Point defects in crystals that contain niobium: density of states near the Fermi level, maximum atomic spin moment and change in volume per atom

This table lists density of states near the Fermi level, maximum atomic spin moment and change in volume per atom for 8 point defects in crystals that contain niobium, all calculated with PBEsol in VASP 6.6.1.

```
crystal     crystal structure                      defect  DOS within 0.4 eV of the Fermi level (states/eV per atom)  max. spin moment of an atom (μB)  change in volume (%)
Ti2NbAlCo8               Pmm2  Ni-doped, cell of 24 atoms                                                        1.3                               0.0                 0.199
NbCoSb           half-Heusler  As-doped, cell of 24 atoms                                                        1.0                               0.2                -1.373
Nb3Pt                   Pm-3n                      25% Fe                                                        0.9                               1.0                -1.375
NbCo6Mo                 P-6m2  Au-doped, cell of 24 atoms                                                        0.9                               0.4                 3.010
TiNbAl3Co3               R-3m  Ni-doped, cell of 32 atoms                                                        0.7                               0.2                 0.252
TaNbC2                 P4/mmm  Cr-doped, cell of 32 atoms                                                        0.4                               1.8                -1.111
HfNb3C4                  R-3m  Cr-doped, cell of 32 atoms                                                        0.3                               1.6                -1.157
Ba2NbFeO6              P4/mmm                     8.33% N                                                        0.2                               3.0                -1.808
```

Of all the crystals listed, Ba2NbFeO6 with 8.33% N comes out with the largest maximum atomic spin moment, 3.0 μB, while Ni-doped Ti2NbAlCo8 has the smallest, 0.0 μB. Crystals with a higher density of states near the Fermi level mostly have a smaller maximum atomic spin moment. One exception is Nb3Pt with 25% Fe against Ni-doped TiNbAl3Co3: Nb3Pt with 25% Fe has the higher density of states near the Fermi level (0.9 states/eV per atom versus 0.7 states/eV per atom), but its maximum atomic spin moment is larger, 1.0 μB versus 0.2 μB.